For 13 crystals that contain tellurium the product of resistivity and mean free path and formation energy were computed with PBE+D3(BJ), using VASP, and the results are listed below.

```json
[
  {"crystal": "HfPdTe2Se2", "structure": "Pm", "resistivity × mean free path (×10⁻¹⁶ Ω m²)": 39.65, "formation energy (eV/atom)": -0.6228},
  {"crystal": "TaMoTe2Se2", "structure": "P3m1", "resistivity × mean free path (×10⁻¹⁶ Ω m²)": 33.20, "formation energy (eV/atom)": -0.4872},
  {"crystal": "PtTeSe", "structure": "P3m1", "resistivity × mean free path (×10⁻¹⁶ Ω m²)": 19.76, "formation energy (eV/atom)": -0.3840},
  {"crystal": "NbTe2", "structure": "P6_3/mmc", "resistivity × mean free path (×10⁻¹⁶ Ω m²)": 17.93, "formation energy (eV/atom)": -0.4468},
  {"crystal": "ZrWTeSe3", "structure": "P3m1", "resistivity × mean free path (×10⁻¹⁶ Ω m²)": 29.23, "formation energy (eV/atom)": -0.6759},
  {"crystal": "NbMoTe2Se2", "structure": "P3m1", "resistivity × mean free path (×10⁻¹⁶ Ω m²)": 35.98, "formation energy (eV/atom)": -0.5360},
  {"crystal": "ZrHfTe2Se2", "structure": "Pm", "resistivity × mean free path (×10⁻¹⁶ Ω m²)": 55.15, "formation energy (eV/atom)": -1.0910},
  {"crystal": "ZrMoTeS3", "structure": "P3m1", "resistivity × mean free path (×10⁻¹⁶ Ω m²)": 22.48, "formation energy (eV/atom)": -0.9442},
  {"crystal": "Pt2TeSe3", "structure": "P3m1", "resistivity × mean free path (×10⁻¹⁶ Ω m²)": 23.52, "formation energy (eV/atom)": -0.3699},
  {"crystal": "PdTeSe", "structure": "P3m1", "resistivity × mean free path (×10⁻¹⁶ Ω m²)": 12.93, "formation energy (eV/atom)": -0.3343},
  {"crystal": "NiTe2", "structure": "CdI2 type", "resistivity × mean free path (×10⁻¹⁶ Ω m²)": 12.24, "formation energy (eV/atom)": -0.2688},
  {"crystal": "PtTe2", "structure": "CdI2 type", "resistivity × mean free path (×10⁻¹⁶ Ω m²)": 15.49, "formation energy (eV/atom)": -0.3983},
  {"crystal": "HfMoTeS3", "structure": "P3m1", "resistivity × mean free path (×10⁻¹⁶ Ω m²)": 26.74, "formation energy (eV/atom)": -0.9291}
]
```

At the top end of the product of resistivity and mean free path column sits ZrHfTe2Se2 with 55.15 ×10⁻¹⁶ Ω m². At the bottom end sits NiTe2 with 12.24 ×10⁻¹⁶ Ω m². If you compare formation energies and products of resistivity and mean free path, the crystals with the higher formation energies mostly have the smaller products of resistivity and mean free path. An example that does not fit is TaMoTe2Se2 against ZrMoTeS3: -0.4872 eV/atom against -0.9442 eV/atom in formation energy, but 33.20 ×10⁻¹⁶ Ω m² against 22.48 ×10⁻¹⁶ Ω m² in product of resistivity and mean free path, so the product of resistivity and mean free path of TaMoTe2Se2 is larger. Another exception shows up when NbMoTe2Se2 is compared with HfMoTeS3. The formation energy of NbMoTe2Se2 is higher, -0.5360 eV/atom against -0.9291 eV/atom, yet its product of resistivity and mean free path is larger: 35.98 ×10⁻¹⁶ Ω m² for NbMoTe2Se2 and 26.74 ×10⁻¹⁶ Ω m² for HfMoTeS3. The mean product of resistivity and mean free path is 40.51 ×10⁻¹⁶ Ω m² for the 3 crystals that contain hafnium and 22.28 ×10⁻¹⁶ Ω m² for all the others.

Keep in mind that these results say nothing about whether each crystal can be made. Some of them exist only on paper.